## Crystals of space group C2/m that contain cadmium, calculated density, maximum zone-centre phonon frequency without LO shift and shear modulus

Below are the density, maximum zone-centre phonon frequency without LO shift and shear modulus of 8 crystals of space group C2/m that contain cadmium. The values come from PET-OMAD-S calculations done in UPET, not from measurement. Keep in mind that the mean atomic mass comes from the formula alone, not from the calculations.

```
crystal     mean atomic mass (u)  density (g/cm³)  max. phonon at Γ, no LO shift (cm⁻¹)  shear modulus (GPa)
SrCaCd4As4                 87.70              6.0                                189.52                 28.9
CdSn5S6                    74.86              5.4                                221.47                 21.4
SrCaCd4P4                  70.12              5.2                                288.52                 34.4
Cd2Pb3Te5                 148.44              8.0                                112.14                 18.6
Mg5Cd                      38.99              3.0                                255.04                 18.5
Cd8TeSe7                   98.73              7.1                                158.42                 28.8
Cd2PdPt                   131.58             13.0                                203.30                 45.6
Cd4TeSe2S                  95.91              7.0                                192.56                 28.4
```

As a rule, the mean atomic mass tends to be lower where the maximum zone-centre phonon frequency without LO shift is higher. Against the tendency, the mean atomic mass of Cd2PdPt is higher than that of SrCaCd4As4 (131.58 u against 87.70 u), even though Cd2PdPt has the higher maximum zone-centre phonon frequency without LO shift (203.30 cm⁻¹ against 189.52 cm⁻¹). Not every crystal here is known to be makeable. Calculations of this kind cannot show that, and some of these crystals exist only on paper.